**Calculated density and mean nearest-neighbour distance of crystals that contain silicon**

Table 1 gives calculated values of density and mean nearest-neighbour distance for 8 crystals that contain silicon. The calculations used PET-OMat-S and were run in UPET 0.3.1. Unlike the other columns, the mean atomic mass comes from the formula alone.

```
crystal,structure,density (g/cm³),mean nearest-neighbour distance (Å),mean atomic mass (u)
BaZnSi,P6_3/mmc,4.7,2.8685,76.93
TiPt7Si5Ge3,Pm,11.5,2.4758,110.73
Si5Ge7,R3,4.0,2.4087,54.07
CoPt6IrSi8,Cm,11.6,2.3929,102.89
Si7Sn,R3,3.3,2.3902,39.41
ZrSiC2,P3m1,4.4,2.0006,35.83
HfSiGe2O8,Cmm2,6.6,1.8690,39.99
SiC3,R3m,3.2,1.6494,16.03
```

In most cases, a higher density goes with a higher mean atomic mass. One exception concerns CoPt6IrSi8 and TiPt7Si5Ge3. Of the two, CoPt6IrSi8 has the higher density, at 11.6 g/cm³ compared with 11.5 g/cm³. Its mean atomic mass of 102.89 u is nevertheless lower than the 110.73 u found for TiPt7Si5Ge3. Two quantities fix the density: mean atomic mass and volume per atom. The density is the first divided by the second. For mass in u and volume in Å³, the factor 1.6605 gives g/cm³. At 11.6 g/cm³, the density of CoPt6IrSi8 is the highest in the set. At 3.2 g/cm³, that of SiC3 is the lowest.